Each row of the table is one of 15 films that contain cadmium, and the columns give the surface energy, band gap, mean nearest-neighbour distance and electron affinity. These values were obtained by calculation with PBEsol in GPAW 26.7.0.

| crystal | crystal structure | film | surface energy (J/m²) | band gap (eV) | mean nearest-neighbour distance (Å) | electron affinity (eV) |
|---|---|---|---|---|---|---|
| SrCdF4(11-20) | R-3m | 7.9 Å | 0.5 | 4.0 | 2.30 | 2.7 |
| CaCdF4(11-20) | R-3m | 7.6 Å | 0.6 | 4.0 | 2.26 | 3.0 |
| Zn2CdTe2Se(11-20) | P3m1 | 4.3 Å | 0.2 | 2.3 | 2.50 | 3.3 |
| Cd2PbS3(100) | Imm2 | 8.4 Å | 0.3 | 1.7 | 2.53 | 3.4 |
| ZnCd3Te4(010) | Cm | 6.8 Å | 0.3 | 1.9 | 2.68 | 3.5 |
| Cd3Te2Se(100) | I-4m2 | 4.5 Å | 0.3 | 1.8 | 2.65 | 3.6 |
| Cd2TeSe(100) | Pmn2_1 | 6.7 Å | 0.3 | 1.5 | 2.63 | 3.9 |
| ZnCdSeS(11-20) | R3m | 6.1 Å | 0.4 | 1.8 | 2.35 | 4.0 |
| CdSnAs2(11-20) | R-3m | 4.0 Å | 0.4 | 1.1 | 2.52 | 4.0 |
| ZnCd2Te2Se(010) | Imm2 | 6.6 Å | 0.3 | 1.2 | 2.62 | 4.0 |
| MgCd2S3(100) | Pmn2_1 | 8.2 Å | 0.5 | 2.1 | 2.43 | 4.0 |
| Cd2SeS(11-20) | R3m | 6.3 Å | 0.4 | 1.6 | 2.50 | 4.1 |
| Cd5SeS4(100) | Imm2 | 6.2 Å | 0.4 | 1.7 | 2.48 | 4.1 |
| ZnCdSe2(010) | Cm | 10.3 Å | 0.3 | 1.6 | 2.46 | 4.2 |
| HgCdSe2(11-20) | P3m1 | 6.5 Å | 0.3 | 1.4 | 2.59 | 4.3 |

Sort the rows by electron affinity and the band gap mostly drops as you go, so a larger electron affinity usually means a smaller band gap. Not every pair follows this rule. MgCd2S3(100) has a larger electron affinity than Cd2PbS3(100) (4.0 eV against 3.4 eV), yet its band gap is larger: 2.1 eV against 1.7 eV. The 9 crystals that contain selenium have a mean band gap of 1.7 eV. For the others the mean is 2.5 eV.